Crystals of space group P1: bulk modulus, Young's modulus and mean nearest-neighbour distance

Below are 15 crystals of space group P1. For each one, the table shows the bulk modulus, Young's modulus and mean nearest-neighbour distance that come out of our PET-OMat-S+D3(BJ) calculations in UPET.

\begin{tabular}{lrrr}
\hline
crystal & bulk modulus (GPa) & Young's modulus (GPa) & mean nearest-neighbour distance (Å) \\
\hline
BiSb5Te3Se4S2 & 33.7 & 44 & 2.804 \\
Te7Se5 & 30.9 & 36 & 2.635 \\
Rb2Au2I3Cl3 & 10.6 & 9 & 2.632 \\
Rb2Au2ICl5 & 14.4 & 14 & 2.562 \\
Cd4AsPCl2 & 19.8 & 21 & 2.531 \\
Zn3Cd8HgSe10S2 & 53.4 & 45 & 2.527 \\
Mg5Zn3Te2Se6 & 49.0 & 44 & 2.516 \\
Al5GaSb2As4 & 65.3 & 90 & 2.488 \\
YTaBr5Cl3 & 10.9 & 12 & 2.486 \\
In2Cu2TeSeS2 & 60.4 & 55 & 2.389 \\
Zn10Te3SeS6 & 64.1 & 76 & 2.386 \\
Zn10TeSe3S6 & 68.2 & 79 & 2.364 \\
Si2GeSn3C4 & 129.9 & 217 & 2.039 \\
ScAlGa2In2N6 & 154.2 & 187 & 1.974 \\
Zr3Si6Ge3N16 & 154.5 & 186 & 1.774 \\
\hline
\end{tabular}

- Of all these crystals, Rb2Au2I3Cl3 shows the lowest bulk modulus at 10.6 GPa, while Zr3Si6Ge3N16 reaches 154.5 GPa, the highest bulk modulus here.
- When the bulk modulus goes up, the Young's modulus mostly goes up with it.
- One exception shows up with Zr3Si6Ge3N16 and Si2GeSn3C4: Zr3Si6Ge3N16 has the higher bulk modulus (154.5 GPa against 129.9 GPa), and still its Young's modulus is lower, 186 GPa against 217 GPa.
- If we split the table, the 4 crystals that contain chlorine average 13.9 GPa in bulk modulus, while the rest average 78.5 GPa.